# Calculated band gap on the k-point mesh and maximum atomic spin moment of crystals of space group C2/m

This page collects calculated band gap on the k-point mesh and maximum atomic spin moment for 11 crystals of space group C2/m. The calculations used r2SCAN as implemented in VASP 6.6.1. Structure relaxation was done earlier, with PBE+U. A gap below 0.1 eV counts as zero. Mean atomic masses come directly from the formulas, not from the calculations.

| crystal | gap on the k-point mesh (eV) | mean atomic mass (u) | max. spin moment of an atom (μB) |
|---|---|---|---|
| CaVPbO5 | 0.52 | 47 | 0.00 |
| SrV4Cu3O12 | 0.00 | 34 | 0.97 |
| KTl2NiF6 | 0.00 | 62 | 1.00 |
| Cr2Ni2O7 | 0.00 | 30 | 1.62 |
| Sr2Ni3F10 | 3.22 | 36 | 1.75 |
| MgV2Co2O8 | 1.14 | 29 | 2.67 |
| Na2Cr2O3F2 | 0.34 | 26 | 2.85 |
| Cr7BiO12 | 0.00 | 38 | 3.12 |
| VAl2Fe3O8 | 0.00 | 29 | 3.84 |
| InFe3O6 | 1.01 | 38 | 4.08 |
| Sr2Mn3O5 | 0.48 | 42 | 4.37 |

At the two ends of the maximum atomic spin moment range are Sr2Mn3O5, with 4.37 μB, and CaVPbO5, with 0.00 μB. Knowing the mean atomic mass of a crystal in this table says little about its maximum atomic spin moment. Crystals that contain nickel (3 of them) average 1.46 μB in maximum atomic spin moment, compared with 2.74 μB for the remaining entries.